Here we look at 6 crystals that contain gold. The table shows their density of states near the Fermi level and net spin moment per atom. We calculated these values with r2SCAN, using the unnamed plane-wave code. Keep in mind how the structures were prepared. They were relaxed earlier with PBE.

```
crystal      structure  DOS within 0.2 eV of the Fermi level (states/eV per atom)  net moment per atom (μB)
Ni2AgAu           C2/m                                                        0.9                      0.31
Co2Au3            R-3m                                                        0.7                      0.80
FeAu4             R-3m                                                        0.5                      0.64
CoAu            P4/mmm                                                        0.5                      1.00
Fe2Co2Au3Pt       P4mm                                                        0.5                      1.30
Cr2FeAuO4         C2/m                                                        0.1                      1.13
```

Let us start with the density of states near the Fermi level. Ni2AgAu has the highest density of states near the Fermi level in the table, at 0.9 states/eV per atom. Cr2FeAuO4 has the lowest, at 0.1 states/eV per atom. The density of states near the Fermi level and the net spin moment per atom tend to move in opposite directions. Where the density of states near the Fermi level is higher, the net spin moment per atom is usually smaller. A few crystals may not follow this. Take Co2Au3 and FeAu4 as a counterexample. Their density of states near the Fermi level values are 0.7 states/eV per atom and 0.5 states/eV per atom. Their net spin moment per atom values are 0.80 μB and 0.64 μB. So Co2Au3 has the higher density of states near the Fermi level, but its net spin moment per atom is larger.